What follows is a table of 7 crystals that contain iron with their bulk modulus, shear modulus and electronic permittivity. None of the values is measured. All were calculated at the PBEsol level using VASP.

```
crystal,bulk modulus (GPa),shear modulus (GPa),electronic relative permittivity
SrMgFeH6 (F-43m),64,22.6,5.448
Zn2FeH6 (Fm-3m),109,34.5,8.536
MgZnFeH6 (F-43m),96,49.7,6.960
CaMgFeH6 (F-43m),72,51.1,5.431
NbFeBi (half-Heusler),164,62.1,26.203
TaFeSb (half-Heusler),193,95.7,20.993
NbFeAs (half-Heusler),209,103.4,22.873
```

If we compare the bulk modulus with the electronic permittivity, we find that the two rise together for the most part. CaMgFeH6 does not fit this tendency: its bulk modulus is higher than that of SrMgFeH6 (72 GPa against 64 GPa), yet its electronic permittivity is lower (5.431 against 5.448).